The following table gives the calculated formation energy and volume per atom of 11 crystals of three elements. The calculations were carried out with PBE in SIESTA.

| crystal | formation energy (eV/atom) | volume per atom (Å³) |
|---|---|---|
| Cu2RuMo (P4/mmm) | 0.31 | 13.48 |
| HfSiC2 (R3m) | -0.06 | 13.36 |
| Cd3Pt3Ge2 (Pmm2) | -0.10 | 18.88 |
| MgCu4Sn (F-43m) | -0.13 | 14.81 |
| TaCrP2 (Imm2) | -0.61 | 14.41 |
| TiMoN (P2_1/c) | -0.96 | 12.23 |
| TaNbP2 (Imm2) | -0.99 | 16.02 |
| LuTlTe2 (R-3m) | -1.01 | 34.48 |
| Zn3Cd2O5 (Imm2) | -1.30 | 13.99 |
| Zr2CN (Fmmm) | -1.52 | 12.67 |
| Na4TaO4 (I4/m) | -1.88 | 15.81 |

The volume per atom and the formation energy do not appear to be related in any clear way for the crystals listed here. Although TaNbP2 and Na4TaO4 hardly differ in the volume per atom, at 16.02 Å³ and 15.81 Å³, a clear difference is seen in the formation energy, at -0.99 eV/atom and -1.88 eV/atom.